## Density of states near the Fermi level and surface energy of films that contain rhodium

We start with a table of 7 films that contain rhodium. Its columns show the density of states near the Fermi level and surface energy, each calculated with VASP 6.6.1 at the PBEsol level.

| crystal | crystal structure | film | DOS within 0.2 eV of the Fermi level (states/eV per atom) | surface energy (J/m²) |
|---|---|---|---|---|
| RhWS2O2(010) | Cmmm | 16.0 Å | 0.67 | 0.79 |
| YRh(110) | CsCl type | 4.8 Å | 0.57 | 1.28 |
| CeRh2P2(100) | P4/nmm | 6.2 Å | 1.42 | 1.52 |
| Hf2VRh(110) | P4/mmm | 4.5 Å | 1.15 | 1.95 |
| Ga2RhRu(110) | Heusler | 4.2 Å | 1.27 | 2.06 |
| Pd2RhIr(010) | C2/m | 5.4 Å | 1.76 | 2.50 |
| Co3Rh(311) | Cu3Au type | 6.5 Å | 1.30 | 2.74 |

- The density of states near the Fermi level and the surface energy tend to rise together in this table, although not without exception.
- Compare CeRh2P2(100) with Ga2RhRu(110). Although CeRh2P2(100) has the higher density of states near the Fermi level of the two (1.42 states/eV per atom and 1.27 states/eV per atom), its surface energy of 1.52 J/m² is lower than the 2.06 J/m² of Ga2RhRu(110).
- The surface energy ranges from 0.79 J/m² for RhWS2O2(010) up to 2.74 J/m² for Co3Rh(311).